### The calculated density of states near the Fermi level, Young's modulus and elastic constant C33 of a set of crystals of three elements

Here are 8 crystals of three elements, each with its density of states near the Fermi level, Young's modulus and elastic constant C33 as calculated using LDA in CP2K 2026.2.

| crystal | DOS within 0.2 eV of the Fermi level (states/eV per atom) | Young's modulus (GPa) | C33 (GPa) |
|---|---|---|---|
| AlNiCu (P3m1) | 0.51 | 168.71 | 330.2 |
| InBSb2 (P-4m2) | 0.09 | 82.54 | 117.4 |
| ZnGeSe2 (R-3m) | 0.19 | 92.15 | 115.7 |
| InAgSe2 (P3m1) | 0.19 | 30.42 | 84.2 |
| AlIn2Bi3 (P3m1) | 0.05 | 50.34 | 75.9 |
| Ti2SeS3 (P3m1) | 0.24 | 86.55 | 59.9 |
| TiSnSe4 (P-3m1) | 0.23 | 56.78 | 40.1 |
| NaInI4 (P3m1) | 0.51 | 12.75 | 33.3 |

Plotting the elastic constant C33 against the density of states near the Fermi level for these crystals would give a scatter with no clear trend.